For 7 crystals that contain germanium, the table gives the formation energy and volume per atom. These are calculated values, obtained with PBEsol in VASP.

```json
[
  {"crystal": "Rb2GeSnI6 (P4/mmm)", "formation energy (eV/atom)": -0.986, "volume per atom (Å³)": 43.13},
  {"crystal": "Sc2GeTe2Se2 (Imm2)", "formation energy (eV/atom)": -0.979, "volume per atom (Å³)": 25.40},
  {"crystal": "Si7Ge2C (R3m)", "formation energy (eV/atom)": 0.213, "volume per atom (Å³)": 18.53},
  {"crystal": "Zr2Ti2Si3Ge (Pm)", "formation energy (eV/atom)": -0.879, "volume per atom (Å³)": 16.19},
  {"crystal": "Pt2Ir2Si3Ge (Pm)", "formation energy (eV/atom)": -0.707, "volume per atom (Å³)": 14.78},
  {"crystal": "Si2Ge5C3 (Cm)", "formation energy (eV/atom)": 0.526, "volume per atom (Å³)": 13.90},
  {"crystal": "W2Si3Ge (C2/m)", "formation energy (eV/atom)": -0.323, "volume per atom (Å³)": 13.76}
]
```

The formation energy is highest for Si2Ge5C3, at 0.526 eV/atom, and lowest for Rb2GeSnI6, at −0.986 eV/atom. Crystals with a higher formation energy mostly have a smaller volume per atom.

Si7Ge2C and Pt2Ir2Si3Ge go against the tendency. Although the formation energy of Si7Ge2C is higher (0.213 eV/atom versus −0.707 eV/atom), its volume per atom is larger than that of Pt2Ir2Si3Ge (18.53 Å³ versus 14.78 Å³). Rb2GeSnI6 and Sc2GeTe2Se2 have nearly the same formation energy, −0.986 eV/atom and −0.979 eV/atom, but clearly different volumes per atom: 43.13 Å³ and 25.40 Å³.